For 10 elemental crystals, the table gives the volume per atom and density as calculated with vdW-DF-cx in VASP 6.6.1.

| crystal | structure | volume per atom (Å³) | density (g/cm³) |
|---|---|---|---|
| W | fcc | 16.1 | 19.0 |
| Rh | fcc | 13.6 | 12.6 |
| Lu | bcc | 28.0 | 10.4 |
| Mo | bcc | 15.4 | 10.3 |
| Cd | bcc | 21.6 | 8.7 |
| Sn | bcc | 26.3 | 7.5 |
| In | bcc | 26.2 | 7.3 |
| Te | R-3m | 31.5 | 6.7 |
| Sn | diamond | 35.2 | 5.6 |
| Ca | bcc | 41.0 | 1.6 |

W has the highest density in the table (19.0 g/cm³), and Ca has the lowest density (1.6 g/cm³). The data show a broad trend in which the density is lower where the volume per atom is larger. The tendency does not hold for Lu and Cd. With a volume per atom of 28.0 Å³, Lu exceeds Cd (21.6 Å³) in this respect, but its density of 10.4 g/cm³ is higher than that of Cd, which is 8.7 g/cm³. Cd has the smaller volume per atom, yet Lu is denser. This follows from the mean atomic masses, 175.0 u for Lu and 112.4 u for Cd: dividing mass by volume per atom gives the higher density for Lu.